This table covers 9 films with (110) faces. Their ionisation energy, electron affinity and band gap were calculated with HSE06@PBE using GPAW. The geometries used here come from an earlier relaxation with PBEsol.

| crystal | crystal structure | film | ionisation energy (eV) | electron affinity (eV) | band gap (eV) |
|---|---|---|---|---|---|
| LiAlF4(110) | – | 9 Å, F at the surface | 11.489 | 2.6 | 8.9 |
| Zr3Hf2O10(110) | – | 7 Å, Hf at the surface | 7.253 | 2.0 | 5.2 |
| NbBO4(110) | I4_1/amd | 8.8 Å | 9.113 | 4.3 | 4.8 |
| GaAgSe2(110) | I-42d | 8.4 Å | 6.353 | 4.0 | 2.4 |
| Cd2SeS(110) | – | 9 Å, S at the surface | 6.427 | 4.2 | 2.2 |
| CdSe(110) | zinc blende | 8.6 Å | 6.253 | 4.1 | 2.2 |
| SrSnS2(110) | – | 8 Å, Sn at the surface | 5.652 | 3.9 | 1.8 |
| MgTe(110) | – | 12 Å, Te at the surface | 5.162 | 3.9 | 1.2 |
| BC2N(110) | P222_1 | 10.2 Å | 5.989 | 4.8 | 1.2 |

The ionisation energy and the band gap mostly rise together in this table. NbBO4(110) runs against this tendency: its ionisation energy of 9.113 eV is higher than that of Zr3Hf2O10(110) (7.253 eV), yet its band gap, 4.8 eV, is smaller than the 5.2 eV of Zr3Hf2O10(110).